### On the elastic constant C11 and mean nearest-neighbour distance of crystals that contain tin

We calculated the elastic constant C11 and mean nearest-neighbour distance of 18 crystals that contain tin with PET-OMat-S+D3(BJ) in UPET 0.3.1. The table reports the results.

```
crystal     structure  C11 (GPa)  mean nearest-neighbour distance (Å)
MgSn2I6         P-31m      37.35                                 2.98
ZrSn3Se8        P-3m1      99.09                                 2.72
Sn3Se5S          P3m1     107.29                                 2.71
Hf2AgIrSn2        R3m     198.13                                 2.70
Zr3SnSe7S        P3m1     107.69                                 2.67
SnPbAs2           R3m      55.99                                 2.67
SnSeS           P-3m1     103.77                                 2.64
ZrSnSe2S2       P-3m1     112.83                                 2.64
Sn4Se3S5         P3m1     111.10                                 2.64
MgCdSn2As4        I-4      67.50                                 2.61
HfSnS4           P3m1     137.63                                 2.56
Ge2Sn2SeS7       P3m1     126.29                                 2.52
Pt3SnS8         P-3m1     186.46                                 2.41
SnSO            P2_13     140.22                                 2.31
SiGeSn4C4         I-4     198.89                                 2.10
Sn3N4            P31c     162.59                                 2.04
SiSnC2         P6_3mc     332.22                                 1.95
Ge3Sn3N8          P-6     132.32                                 1.91
```

Where the elastic constant C11 is higher, the mean nearest-neighbour distance is usually smaller. Hf2AgIrSn2 and MgCdSn2As4 form an exception. The elastic constant C11 of Hf2AgIrSn2 (198.13 GPa) is higher than that of MgCdSn2As4 (67.50 GPa). Even so, the mean nearest-neighbour distance of Hf2AgIrSn2 (2.70 Å) is larger than that of MgCdSn2As4 (2.61 Å). Similar elastic constants C11 need not mean similar mean nearest-neighbour distances. For Hf2AgIrSn2 and SiGeSn4C4 the elastic constant C11 is 198.13 GPa and 198.89 GPa, while the mean nearest-neighbour distance is 2.70 Å and 2.10 Å.